**Calculated maximum zone-centre phonon frequency without LO shift, formation energy and Young's modulus of crystals of space group Pm**

The following values of maximum zone-centre phonon frequency without LO shift, formation energy and Young's modulus were obtained from PET-MAD-S 1.6 calculations in UPET for 9 crystals of space group Pm.

| crystal | max. phonon at Γ, no LO shift (cm⁻¹) | formation energy (eV/atom) | Young's modulus (GPa) |
|---|---|---|---|
| InB3Sb4 | 573.8 | 0.4071 | 112.92 |
| B5Sb3As8 | 797.3 | 0.2218 | 44.87 |
| Zr4HfTi3Si8 | 419.2 | −0.8842 | 223.67 |
| ZrSi5Ge4C2 | 874.6 | 0.1450 | 119.03 |
| Al2GaInSb4 | 314.4 | −0.2272 | 65.38 |
| Ga4Sb2AsP | 339.6 | −0.3230 | 93.10 |
| Ga3BiN4 | 697.5 | −0.1206 | 89.72 |
| Al2GaIn5Sb2As6 | 360.7 | −0.3519 | 71.20 |
| Zn3CdSeS3 | 327.8 | −0.9269 | 69.83 |

On the whole, a higher formation energy goes together with a higher maximum zone-centre phonon frequency without LO shift in this table. The tendency does not hold for every pair. For Al2GaInSb4, the formation energy is higher than for Zr4HfTi3Si8 (−0.2272 eV/atom and −0.8842 eV/atom), but the maximum zone-centre phonon frequency without LO shift is lower (314.4 cm⁻¹ and 419.2 cm⁻¹).